This brief collects calculated values of distance to the site's neighbours and change in volume per atom for 17 tin-doped crystals. All calculations were done with PBEsol in VASP 6.6.1.

| crystal | crystal structure | defect | mean distance to neighbours (Å) | change in volume (%) |
|---|---|---|---|---|
| TiNbAl10 | P312 | Sn-doped, cell of 36 atoms | 2.903 | 1.469 |
| NbMoAs2 | P-3m1 | Sn-doped, cell of 32 atoms | 2.720 | 1.337 |
| GaIn2Sb3 | Pm | Sn-doped, cell of 24 atoms | 2.736 | -0.184 |
| AlInCO | P3m1 | Sn-doped, cell of 36 atoms | 2.105 | 0.215 |
| In6As5N | P31m | Sn-doped, cell of 36 atoms | 2.160 | 0.425 |
| Al5Rh4Ir | P4/m | Sn-doped, cell of 30 atoms | 2.637 | 1.928 |
| TiNbAlC | P-6m2 | Sn-doped, cell of 32 atoms | 2.979 | 0.870 |
| LiZnSb | half-Heusler | Sn-doped, cell of 24 atoms | 2.686 | -0.277 |
| RuO2 | P4_2/mnm | Sn-doped, cell of 24 atoms | 2.055 | 2.518 |
| KNaTaNbO6 | Pmmm | Sn-doped, cell of 40 atoms | 2.046 | 0.991 |
| NbZn2BiN4 | Pm | Sn-doped, −0.75% biaxial strain in the (010) plane, cell of 32 atoms | 2.198 | -1.000 |
| Ga6SbAs3P2 | P3m1 | Sn-doped, cell of 36 atoms | 2.628 | 1.773 |
| GaInP2 | R3m | Sn-doped, cell of 28 atoms | 2.521 | 0.754 |
| FeBO3 | R-3c | Sn-doped, cell of 40 atoms | 2.063 | 2.682 |
| ScPd3 | Cu3Au type | Sn-doped, cell of 32 atoms | 2.839 | 1.094 |
| In2Pt | antifluorite | Sn-doped, cell of 24 atoms | 2.729 | 0.094 |
| Sc3In2N5 | R-3m | Sn-doped, cell of 30 atoms | 2.237 | -0.171 |

Of all entries, Sn-doped NbZn2BiN4 shows the smallest change in volume per atom, -1.000 %, while Sn-doped FeBO3 shows the largest, 2.682 %. In this table, the change in volume per atom and the distance to the site's neighbours show no clear relation to each other. Taking only the 3 crystals that contain nitrogen, the change in volume per atom averages -0.249 %. The remaining crystals average 1.090 %.